# Results for films with (10-10) faces that contain tin, electron affinity and band gap

The table lists 9 films with (10-10) faces that contain tin. For each, the electron affinity and band gap come from HSE06 calculations run in VASP. The geometries come from a prior relaxation with PBEsol.

| crystal | crystal structure | film | electron affinity (eV) | band gap (eV) |
|---|---|---|---|---|
| SnC(10-10) | wurtzite | 9.2 Å, H-capped | 2.123 | 2.895 |
| MgSn2Br6(10-10) | P-31m | 12.3 Å | 3.635 | 2.892 |
| Ge3Sn(10-10) | P-3m1 | 14.4 Å, H-capped | 3.783 | 0.794 |
| NaSnSb(10-10) | P6_3mc | 3.7 Å | 3.856 | 1.059 |
| Sn3Te2Se(10-10) | P-3m1 | 15.1 Å | 4.058 | 0.333 |
| SnPb2Te2Se(10-10) | P-3m1 | 7.7 Å | 4.093 | 0.998 |
| Sn2PbSe2S(10-10) | P-3m1 | 3.6 Å | 4.099 | 0.696 |
| Sn3Se2S(10-10) | P-3m1 | 10.8 Å | 4.114 | 0.530 |
| Sn3N4(10-10) | P6_3/m | 7.6 Å | 6.012 | 0.417 |

On the whole, the band gap is smaller where the electron affinity is larger. An exception is Sn2PbSe2S(10-10): its electron affinity is larger than that of Sn3Te2Se(10-10) (4.099 eV against 4.058 eV), yet its band gap is larger (0.696 eV against 0.333 eV). The electron affinity is largest for Sn3N4(10-10) (6.012 eV) and smallest for SnC(10-10) (2.123 eV).